Calculations with PET-OMAD-S in UPET provide the volume per atom, elastic constant C44 and elastic constant C33 of the 11 crystals of space group P3m1 that contain arsenic compiled below.

| crystal | volume per atom (Å³) | C44 (GPa) | C33 (GPa) |
|---|---|---|---|
| CaSn2BiAs | 29.73 | 12.1 | 62.8 |
| AlInSbAs | 28.60 | 21.8 | 99.9 |
| AlGaBiAs | 27.05 | 21.8 | 99.4 |
| Ga2In4As3P3 | 25.00 | 25.6 | 119.5 |
| AlGa2SbAs2 | 24.66 | 29.1 | 118.8 |
| Al2GaAs2P | 21.98 | 33.4 | 137.2 |
| AlGa2AsP2 | 21.04 | 36.1 | 147.2 |
| Ga3AsPN | 17.83 | 39.0 | 192.0 |
| TaWMo3As5 | 16.02 | 145.9 | 370.8 |
| Ga2In3AsN6 | 13.90 | 47.2 | 225.6 |
| B3AsPN | 10.35 | 127.6 | 466.7 |

For the majority of entries, a higher elastic constant C33 is accompanied by a higher elastic constant C44. The tendency does not hold for Ga2In4As3P3 relative to AlGa2SbAs2: with 119.5 GPa against 118.8 GPa, Ga2In4As3P3 has the higher elastic constant C33, but its elastic constant C44 of 25.6 GPa is lower than that of AlGa2SbAs2, 29.1 GPa. Separating the 7 crystals that contain gallium from the others gives mean elastic constant C44 values of 33.2 GPa and 76.8 GPa, respectively.